What follows are calculated band gaps for 12 crystals of space group C222. I did the calculations in VASP at the HSE06 level. All structures had been relaxed with r2SCAN first, and I used them as they were. The column with the mean atomic mass is taken from the formula, not from the calculations.

| crystal | mean atomic mass (u) | band gap (eV) |
|---|---|---|
| In4Cu2AsPSe4 | 84 | 0.643 |
| CdHgAs2P2 | 87 | 0.451 |
| Sc4GeSnTe8 | 99 | 0.830 |
| Zr2HfGeO8 | 47 | 5.390 |
| Al4Cu2AsPSe4 | 55 | 1.946 |
| AlGaIn4Bi4P2 | 121 | 0.000 |
| Ga4B2SbAsP4 | 52 | 0.853 |
| GeC2O6 | 21 | 6.518 |
| HfTi3O8 | 38 | 3.745 |
| Zr2HfSnO8 | 51 | 5.768 |
| AlGa2In2P5 | 55 | 2.171 |
| AlGa5Sb6 | 92 | 0.980 |

As far as I can see, mean atomic mass tends to drop as band gap rises in this set. Sc4GeSnTe8 and CdHgAs2P2 don't fit the trend. Although Sc4GeSnTe8 has the larger band gap (0.830 eV versus 0.451 eV), its mean atomic mass is higher: 99 u against 87 u.

The spread in band gap is set by GeC2O6, at 6.518 eV, and AlGaIn4Bi4P2, at 0.000 eV. Among the 4 crystals that contain oxygen, the mean band gap is 5.355 eV, compared with 0.984 eV for the remaining ones.

These results don't show which of the crystals can be made. Some of them exist only on paper.